## Volume per atom and density of crystals that contain gold

This page collects volume per atom and density for 7 crystals that contain gold. All values come from PET-OMat-S calculations in UPET.

```
crystal	volume per atom (Å³)	density (g/cm³)
NiAu7 (Fm-3m)	17.09	17.5
TiAu (WC type)	17.49	11.6
HfAu (CsCl type)	19.56	15.9
Ca2AuN (Cmcm)	20.19	6.0
VAuTe2 (P-3m1)	23.67	8.8
AuPtGe2Sn6 (P1)	24.00	8.6
CsAuBr3 (I4/mmm)	37.45	5.1
```

Crystals with a larger volume per atom mostly have a lower density. Compare HfAu with TiAu: HfAu has the larger volume per atom, 19.56 Å³ against 17.49 Å³, while its density of 15.9 g/cm³ is higher than the 11.6 g/cm³ of TiAu. Heavier atoms explain why HfAu beats TiAu in density despite a larger volume per atom. The mean atomic masses are 187.73 u for HfAu and 122.42 u for TiAu. For volume per atom, the values run between 17.09 Å³ for NiAu7 and 37.45 Å³ for CsAuBr3.